Calculated defect formation energy and maximum shift of a host atom of point defects in crystals that contain tin

Listed below are 12 point defects in crystals that contain tin together with their defect formation energy and maximum shift of a host atom. These quantities were computed at the MACE-MPA-0+D3(BJ) level, and MACE was used for all calculations.

```
crystal       crystal structure                                                                                      defect  defect formation energy (eV)  max. shift of a host atom (Å)
SnO2                       I4/m                                                           Li interstitial, cell of 37 atoms                          −2.6                           0.12
HfSnO4                     Cmmm  O vacancy (next to 1 Hf and 2 Sn), +3% biaxial strain in the (001) plane, cell of 23 atoms                           4.6                           0.21
ZrSn3Se5S3                   Pm                                                           Zr interstitial, cell of 25 atoms                          −2.8                           0.32
SnSeS                      P3m1                                                            O interstitial, cell of 25 atoms                          −0.7                           0.62
HfSnS4                     P3m1                                                         Hf-on-Sn antisite, cell of 24 atoms                          −3.1                           0.03
Zr2TiSnN4Cl4               Fmm2                                                           Zr interstitial, cell of 37 atoms                          −1.3                           0.85
HfSn3O8                    Cmmm                                                  Sn vacancy (site 1 of 2), cell of 23 atoms                          12.2                           0.49
MgCdSn2O6                    R3                                           Cd-on-Sn antisite (site 2 of 2), cell of 40 atoms                           4.7                           0.21
TiSnSeS3                   P3m1                                                                Ti vacancy, cell of 23 atoms                           6.3                           0.74
SnSiO4                     Cmmm                Sn-on-Si antisite, +0.8% biaxial strain in the (001) plane, cell of 24 atoms                           3.2                           0.22
Ba2TiSnO6                  Amm2                                                                Sn vacancy, cell of 39 atoms                           9.7                           0.19
ZrPdSn             half-Heusler                                                           Pd interstitial, cell of 25 atoms                          −0.3                           0.07
```

No consistent trend linking the maximum shift of a host atom to the defect formation energy can be identified from the values listed. The mean defect formation energy amounts to 5.3 eV for the 6 crystals that contain oxygen and to −0.3 eV for the others.

The defects are considered in the neutral state, with energies given for exchange of atoms with the pure elements.